The table lists mean nearest-neighbour distance and surface energy for 10 films with (001) faces, calculated with PBE in VASP.

| crystal | crystal structure | film | mean nearest-neighbour distance (Å) | surface energy (J/m²) |
|---|---|---|---|---|
| LuNbO4(001) | P2_1 | 10.7 Å | 2.01 | 1.706 |
| Sc2AlN3(001) | Immm | 9.2 Å | 2.06 | 2.499 |
| ZrAs2(001) | Pnma | 4.6 Å | 2.64 | 0.955 |
| InN(001) | rock salt | 7.1 Å | 2.33 | 0.743 |
| Ba2PbO4(001) | I4/mmm | 6.7 Å | 2.38 | 0.537 |
| W2Mo(001) | Fmmm | 6.7 Å | 2.69 | 3.301 |
| AlCo(001) | P2_13 | 9.2 Å | 2.39 | 2.126 |
| MgO(001) | Pm-3n | 6.6 Å | 1.92 | 2.191 |
| CaC2(001) | Cmcm | 4.8 Å | 1.74 | 1.411 |
| BaO2(001) | I4/mmm | 3.5 Å | 1.95 | 0.249 |

No clear relation between surface energy and mean nearest-neighbour distance is seen in this table.